## Calculated formation energy and maximum atomic spin moment for a set of crystals of three elements

Below are PBEsol values of formation energy and maximum atomic spin moment for 12 crystals of three elements, obtained with GPAW 26.7.0. The mean atomic mass requires no calculation beyond the formula.

| crystal | mean atomic mass (u) | formation energy (eV/atom) | max. spin moment of an atom (μB) |
|---|---|---|---|
| TiVO4 (P-42_1m) | 27 | -2.709 | 0.91 |
| Mn3NiF8 (P2/m) | 31 | -2.044 | 4.40 |
| VSO (Pmn2_1) | 33 | -1.498 | 0.74 |
| CsNiF3 (cubic perovskite) | 50 | -2.076 | 1.58 |
| FeHSe2 (Cmcm) | 54 | -0.097 | 0.52 |
| MnFe2Co (Imma) | 56 | 0.047 | 2.48 |
| Ca2CoAg (P4/mmm) | 62 | 0.140 | 0.99 |
| FePtB2 (Amm2) | 68 | -0.148 | 1.19 |
| AlCo2Pt (I4/mmm) | 85 | -0.341 | 1.31 |
| Fe3Co2Pd7 (P-4m2) | 86 | -0.038 | 3.06 |
| FeNi2Pt (Imma) | 92 | -0.115 | 2.90 |
| Ni2Pt12Ru (I4/m) | 171 | -0.006 | 0.62 |

Mn3NiF8 has the largest maximum atomic spin moment (4.40 μB), FeHSe2 the smallest (0.52 μB). No clear trend links the formation energy to the maximum atomic spin moment for these crystals.